Minimum direct gap, volume per atom and density for a set of crystals of three elements

For each of 11 crystals of three elements, minimum direct gap, volume per atom and density are given. These were obtained with SCAN+rVV10, run in VASP.

| crystal | minimum direct gap (eV) | volume per atom (Å³) | density (g/cm³) |
|---|---|---|---|
| BeSnAs2 (I-42d) | 1.060 | 22.00 | 5.2 |
| AlAgS2 (R-3m) | 2.599 | 19.25 | 4.3 |
| Ba4SrO5 (I4/m) | 2.432 | 20.19 | 5.9 |
| KNbO3 (R3m) | 3.620 | 12.86 | 4.6 |
| KTaO3 (cubic perovskite) | 3.193 | 12.60 | 7.1 |
| HfSi5N8 (I-4) | 4.019 | 10.34 | 4.9 |
| Be2SeS (P-4m2) | 3.152 | 15.62 | 3.4 |
| AlAgO2 (R-3m) | 3.208 | 10.86 | 6.4 |
| Al2CO (I-42d) | 2.700 | 11.07 | 3.1 |
| SrHfO3 (I4/mcm) | 4.665 | 13.41 | 7.8 |
| LiZnAs (half-Heusler) | 1.135 | 16.87 | 4.8 |

A larger minimum direct gap mostly goes with a smaller volume per atom here. Against this trend, the volume per atom of SrHfO3 (13.41 Å³) is larger than that of AlAgO2 (10.86 Å³), even though the minimum direct gap of SrHfO3 (4.665 eV) is larger than that of AlAgO2 (3.208 eV).

BeSnAs2 has the largest volume per atom in the table, at 22.00 Å³. HfSi5N8 has the smallest, at 10.34 Å³. The minimum direct gap of Be2SeS (3.152 eV) is close to that of AlAgO2 (3.208 eV). Their volume per atom, however, is 15.62 Å³ and 10.86 Å³ respectively.